### Table of band gaps for crystals of space group R-3

The band gaps of 14 crystals of space group R-3 follow. They were calculated with VASP, using G0W0@PBEsol. The crystal structures were relaxed beforehand with a different method, PBE. Mean atomic mass comes from the chemical formula alone, not from the calculations.

| crystal | mean atomic mass (u) | band gap (eV) |
|---|---|---|
| LiBiO3 | 53 | 2.213 |
| HfMoH2O6 | 37 | 2.485 |
| HfWH2O6 | 46 | 3.193 |
| Na2TaNbO6 | 42 | 3.522 |
| La2MoO6 | 52 | 3.939 |
| Li2WGeO6 | 37 | 4.076 |
| La2WO6 | 62 | 4.734 |
| MgTiO3 | 24 | 5.643 |
| LiNbO3 | 30 | 5.780 |
| LiTaO3 | 47 | 6.408 |
| Al2O3 | 20 | 8.321 |
| MgSiO3 | 20 | 8.335 |
| AlGaF6 | 26 | 10.213 |
| LiPF6 | 19 | 12.716 |

The band gap is largest for LiPF6, 12.716 eV, and smallest for LiBiO3, 2.213 eV. In most cases a higher mean atomic mass goes with a smaller band gap. This is a tendency, not a law. Not every pair fits. For La2WO6 the mean atomic mass is 62 u and the band gap is 4.734 eV. For HfMoH2O6 they are 37 u and 2.485 eV. The band gap of La2WO6 is larger, although its mean atomic mass is higher.